**Data brief on crystals of space group R3m: formation energy and mean nearest-neighbour distance**

For 11 crystals of space group R3m, I give the formation energy and mean nearest-neighbour distance below. These are calculated values, obtained with PBE as implemented in VASP 6.6.1. The mean atomic mass is not a calculated result. It follows directly from the formula.

```
crystal,formation energy (eV/atom),mean nearest-neighbour distance (Å),mean atomic mass (u)
SiSn3,0.118,2.69,96.1
HfZnSb2,0.097,2.73,121.8
ZnSnAs2,-0.155,2.54,83.5
Al2In2Sb3As,-0.169,2.68,90.5
WMoN,-0.178,2.16,97.9
AlGa2InAs4,-0.332,2.51,72.6
TiWSiC,-0.362,2.25,68.0
Mg5Zn3Se8,-0.857,2.73,59.3
Zn5Cd2O7,-1.271,2.02,47.4
MgZn3GeO6,-1.550,1.98,35.4
ScZn3InO6,-1.898,2.02,41.1
```

Where the mean atomic mass is higher, the formation energy is usually higher too. I note an exception in WMoN and ZnSnAs2. The mean atomic mass is 97.9 u for WMoN and 83.5 u for ZnSnAs2, and the formation energy is -0.178 eV/atom and -0.155 eV/atom, so the formation energy of WMoN is lower.